## Project table of crystals of space group P4_2/nmc that contain oxygen with mean nearest-neighbour distance and lattice parameter c

For this entry we calculated the mean nearest-neighbour distance and lattice parameter c of 9 crystals of space group P4_2/nmc that contain oxygen, using PBEsol as implemented in Quantum ESPRESSO 7.5.

| crystal | mean nearest-neighbour distance (Å) | c (Å) |
|---|---|---|
| CsClO4 | 1.7595 | 7.730 |
| RbClO4 | 1.7294 | 7.344 |
| KClO4 | 1.7024 | 6.996 |
| NaClO4 | 1.6390 | 6.168 |
| SnO2 | 2.0339 | 5.402 |
| ZrO2 | 2.0738 | 5.178 |
| HfO2 | 2.0669 | 5.145 |
| TiO2 | 1.8873 | 5.133 |
| LiClO4 | 1.5611 | 5.127 |

Plotting the mean nearest-neighbour distance against the lattice parameter c for this set gives no clear pattern. The lattice parameter c barely differs between HfO2 (5.145 Å) and LiClO4 (5.127 Å). The mean nearest-neighbour distance does: 2.0669 Å against 1.5611 Å.